# Table of density, minimum optical phonon frequency, shear modulus and elastic constant C33 for crystals of four elements

We calculated the density, minimum optical phonon frequency, shear modulus and elastic constant C33 of 13 crystals of four elements with PBE in CP2K 2026.2. The results are collected in the table below.

```
crystal,structure,density (g/cm³),min. optical phonon at Γ (cm⁻¹),shear modulus (GPa),C33 (GPa)
YScInN3,P3m1,6.12,97.77,95.27,325.21
YTaSi2O8,I-4m2,5.60,118.46,94.42,466.22
Ba2ZrSnO6,P4/mmm,6.36,86.91,90.94,261.14
AlB2SbP2,P3m1,3.76,100.47,75.69,247.19
YAl2InN4,P-42m,4.75,134.28,56.99,208.54
MgCdSn2O6,R3,6.08,110.26,55.47,170.44
ZrTiPd2Sn2,P-4m2,7.69,93.15,49.84,171.39
Y2ScAlN4,P-42m,4.15,135.49,37.25,138.74
BaSrZn2Ge2,P-6m2,5.09,62.23,29.00,70.60
AgAuPd6Sn4,P-3m1,10.77,28.22,21.89,168.44
CdHgSeS,P3m1,6.15,28.27,14.53,78.13
Cd2HgTe2S,P3m1,5.91,20.70,13.29,65.71
CsRbICl,R3m,3.25,46.14,5.49,16.00
```

The highest elastic constant C33 in the table belongs to YTaSi2O8 (466.22 GPa), and the lowest to CsRbICl (16.00 GPa). As a rule of thumb for this table, the higher the shear modulus, the higher the elastic constant C33. Not every pair of crystals follows it.

Compare YScInN3 and YTaSi2O8. YScInN3 has the higher shear modulus, 95.27 GPa against 94.42 GPa. Its elastic constant C33, however, is lower: 325.21 GPa against 466.22 GPa. Split the table in two groups. The 3 crystals that contain oxygen have a mean elastic constant C33 of 299.27 GPa, and all others have a mean of 149.00 GPa.